## Mean nearest-neighbour distance, density and formation energy of crystals that contain barium

The table lists mean nearest-neighbour distance, density and formation energy for 12 crystals that contain barium. We compute every value with SevenNet-0, running SevenNet 0.13.0.

\begin{tabular}{lrrrr}
\hline
crystal & structure & mean nearest-neighbour distance (Å) & density (g/cm³) & formation energy (eV/atom) \\
\hline
BaSnO2F2 & R3m & 2.23 & 5.92 & -2.37 \\
Ba2LiReO6 & Fm-3m & 2.14 & 6.72 & -2.37 \\
BaHfAl2O6 & P4/mmm & 2.01 & 7.18 & -2.88 \\
BaCaTi2O6 & Fm-3m & 2.15 & 4.92 & -3.11 \\
BaSrTi2O6 & Pmm2 & 2.06 & 5.35 & -3.16 \\
BaSrRu2O6 & P4/mmm & 2.17 & 6.67 & -1.76 \\
BaCdPF & P4/nmm & 2.71 & 5.37 & -1.82 \\
Ba2ZrHfO6 & P4/mmm & 2.28 & 7.03 & -3.35 \\
BaSrZrTiO6 & F-43m & 2.18 & 5.52 & -3.20 \\
Ba2CaTi3O9 & P-3m1 & 2.15 & 5.26 & -3.11 \\
Ba3ZrTi2O9 & Pmm2 & 2.13 & 5.78 & -3.17 \\
BaSrZrHfO6 & F-43m & 2.26 & 6.62 & -3.33 \\
\hline
\end{tabular}

We find no clear link between formation energy and mean nearest-neighbour distance across this table. BaCdPF has the largest mean nearest-neighbour distance in the table, 2.71 Å, and BaHfAl2O6 has the smallest, 2.01 Å.